# Calculated shear modulus, lattice parameter a and transverse speed of sound of crystals of space group C222 that contain nickel

The table lists the shear modulus, lattice parameter a and transverse speed of sound of 9 crystals of space group C222 that contain nickel. All values were calculated with MACE-MPA-0 in MACE.

```
crystal,shear modulus (GPa),a (Å),transverse speed of sound (km/s)
NiAuSn8,13.45,6.55,1.288
In8NiAu,9.08,6.42,1.065
CoNiSn8,23.10,6.29,1.730
Al8NiRhIr2,60.01,5.46,3.010
ZrHfCo2Ni2Si4,89.98,5.29,3.455
Hf2CoNi3Si4,81.85,5.29,3.086
Al8NiAgIr2,44.09,5.28,2.557
Al8CoNiIr2,52.70,5.27,2.837
MnFe2Ni5,89.28,5.02,3.274
```

Ranking the crystals by transverse speed of sound gives exactly the same order as ranking them by shear modulus. The shear modulus is highest for ZrHfCo2Ni2Si4, with 89.98 GPa. It is lowest for In8NiAu, with 9.08 GPa.